**Results for crystals that contain gallium: longitudinal speed of sound, minimum direct gap and Poisson's ratio**

This table gathers calculated values of the longitudinal speed of sound, minimum direct gap and Poisson's ratio for 15 crystals that contain gallium. All of them come from r2SCAN+rVV10 calculations run in VASP.

```
crystal	structure	longitudinal speed of sound (km/s)	minimum direct gap (eV)	Poisson's ratio
Sc5GaN6	P-62m	8.26	1.166	0.3173
ScGaN2	R-3m	8.20	3.306	0.2816
Sc2GaInN4	Cmmm	7.95	1.062	0.2293
YAlGa2N4	P2/m	7.42	1.730	0.2538
GaN	zinc blende	7.29	2.129	0.2844
GaInN2	R-3m	6.70	1.183	0.2752
GaIn3N4	P-43m	6.00	0.277	0.3284
Ga3AsP2	P3m1	5.86	1.720	0.2358
AlGa2SbP2	P3m1	5.66	0.158	0.2500
Ga3As2P	I-4m2	5.42	1.415	0.2365
AlGaSbP	Pmm2	5.41	0.674	0.2548
GaIn3P4	P-43m	5.23	1.258	0.2774
GaIn3As4	P-43m	4.37	0.247	0.2799
GaIn3As4	Pmm2	4.37	0.206	0.2831
GaSb	zinc blende	4.15	0.472	0.2566
```

The values for longitudinal speed of sound and Poisson's ratio appear unrelated in this table. A mean Poisson's ratio of 0.2509 is found for the 5 crystals that contain phosphorus, and one of 0.2790 for the remaining crystals.